Calculated density and formation energy of crystals that contain germanium

The density and formation energy of 12 crystals that contain germanium were computed with GPAW, using r2SCAN, and are shown in the following table.

| crystal | density (g/cm³) | formation energy (eV/atom) |
|---|---|---|
| In2CdGeBi4 (I-42m) | 7.114 | 0.02 |
| Si4Ge11Sn (Pm) | 4.690 | 0.04 |
| Pt2Ge (P-62m) | 16.534 | −0.38 |
| ZnAu2GeTe4 (I-4) | 7.267 | −0.17 |
| AlGeP (P3m1) | 3.372 | −0.44 |
| Si2Ge3SnPbC (Pm) | 5.595 | 0.31 |
| Cs2GeCl6 (Fm-3m) | 3.332 | −1.66 |
| TiNbSi2Ge2 (F222) | 6.259 | −0.42 |
| Al7Si7Ge2 (P3m1) | 2.457 | 0.28 |
| Ge4SnC (P3m1) | 5.530 | 0.54 |
| W2Si3Ge (Amm2) | 10.464 | −0.18 |
| TiGe2 (Fddd) | 6.779 | −0.41 |

The highest density in the table belongs to Pt2Ge, at 16.534 g/cm³. The lowest belongs to Al7Si7Ge2, at 2.457 g/cm³. In this table, the density and the formation energy show no clear relation. The density hardly differs between AlGeP (3.372 g/cm³) and Cs2GeCl6 (3.332 g/cm³), while the formation energy does: −0.44 eV/atom for AlGeP, −1.66 eV/atom for Cs2GeCl6.